### Crystals that contain phosphorus, effective hole mass and density

For each of 15 crystals that contain phosphorus, the effective hole mass and density were calculated with rSCAN, using VASP 6.6.1, and are entered in the table.

| crystal | hole mass (mₑ) | density (g/cm³) |
|---|---|---|
| LiPF4 (P-43m) | 5.7 | 2.4 |
| Al5As2P3 (I-4m2) | 0.4 | 2.9 |
| Al3InP4 (R3m) | 0.4 | 3.1 |
| Al4As3P (Amm2) | 0.3 | 3.4 |
| AlGa2P3 (I-4m2) | 0.3 | 3.5 |
| AlGa2P3 (Imm2) | 0.3 | 3.5 |
| Al4SbAs2P (Pmm2) | 0.3 | 3.6 |
| AlGaInP3 (P3m1) | 0.3 | 3.8 |
| YPO4 (I4_1/amd) | 2.8 | 4.3 |
| CaPbP2 (I-42d) | 0.5 | 4.4 |
| CaMgPb2P4 (I-4) | 0.3 | 4.4 |
| GaInP2 (P-4m2) | 0.2 | 4.5 |
| MgPbP2 (I-42d) | 0.2 | 4.6 |
| Ga3As2P (P3m1) | 0.2 | 4.9 |
| In4AsP3 (Cm) | 0.2 | 4.9 |

Where the effective hole mass is larger, the density tends to be lower. Against the trend, CaPbP2 has a density of 4.4 g/cm³, higher than the 3.4 g/cm³ of Al4As3P, even though its effective hole mass of 0.5 mₑ is larger than the 0.3 mₑ of Al4As3P. Mean density: 3.4 g/cm³ for the 7 crystals that contain aluminium, 4.3 g/cm³ for the rest.